Calculated surface energy, work function and mean nearest-neighbour distance across films with (100) faces

We compute the surface energy, work function and mean nearest-neighbour distance of 18 films with (100) faces with r2SCAN, using the unnamed code, and collect the results in the table.

\begin{tabular}{lrrrrr}
\hline
crystal & crystal structure & film & surface energy (J/m²) & work function (eV) & mean nearest-neighbour distance (Å) \\
\hline
TiWO4(100) & I-4m2 & 3.9 Å & 0.9 & 4.0 & 1.8425 \\
Ta2Mo2CN(100) & I-4m2 & 4.3 Å & 2.1 & 4.0 & 2.1103 \\
Ta2Ni3(100) & P4/nmm & 9.4 Å & 3.1 & 4.2 & 2.4990 \\
La2Ni2Sn(100) & P4/mbm & 3.7 Å & 1.1 & 2.3 & 2.5097 \\
CaCo2Si2(100) & I4/mmm & 9.6 Å & 2.0 & 4.1 & 2.3764 \\
Sc4AlN5(100) & C2/m & 4.5 Å & 3.8 & 3.5 & 1.9596 \\
Ga3Sb2N(100) & I-4m2 & 7.8 Å & 0.2 & 4.4 & 2.2835 \\
Cu3SbTe4(100) & I-42m & 6.0 Å & 0.5 & 5.1 & 2.5945 \\
TiGe2(100) & Fddd & 6.2 Å & 1.6 & 4.1 & 2.5386 \\
Nb7Ru(100) & I4/mmm & 4.6 Å & 2.4 & 4.4 & 2.6461 \\
Hf2Si(100) & I4/mcm & 13.0 Å & 2.8 & 2.9 & 2.6975 \\
TaMoO4(100) & Cmmm & 10.4 Å & 1.0 & 4.2 & 1.9619 \\
CoIrSiGe(100) & P2\_1 & 18.4 Å & 1.6 & 4.6 & 2.3158 \\
Rh2Ru5(100) & C2/m & 13.2 Å & 2.9 & 4.7 & 2.5951 \\
ThCu2Si2(100) & P4/nmm & 6.1 Å & 1.6 & 4.1 & 2.5126 \\
TaNb3S8(100) & Cmmm & 12.7 Å & 0.4 & 5.1 & 2.3826 \\
ThAgPO(100) & P4/nmm & 5.9 Å & 1.6 & 3.4 & 2.4108 \\
In2Ag(100) & I4/mcm & 6.8 Å & 0.6 & 4.2 & 2.8918 \\
\hline
\end{tabular}

At 2.8918 Å, the mean nearest-neighbour distance of In2Ag(100) exceeds that of every other crystal here, and at 1.8425 Å, the mean nearest-neighbour distance of TiWO4(100) falls below all the rest. Sorting by the mean nearest-neighbour distance leaves the work function without any clear pattern. Despite a similar mean nearest-neighbour distance, 2.5097 Å for La2Ni2Sn(100) and 2.5386 Å for TiGe2(100), the two differ clearly in the work function: 2.3 eV against 4.1 eV.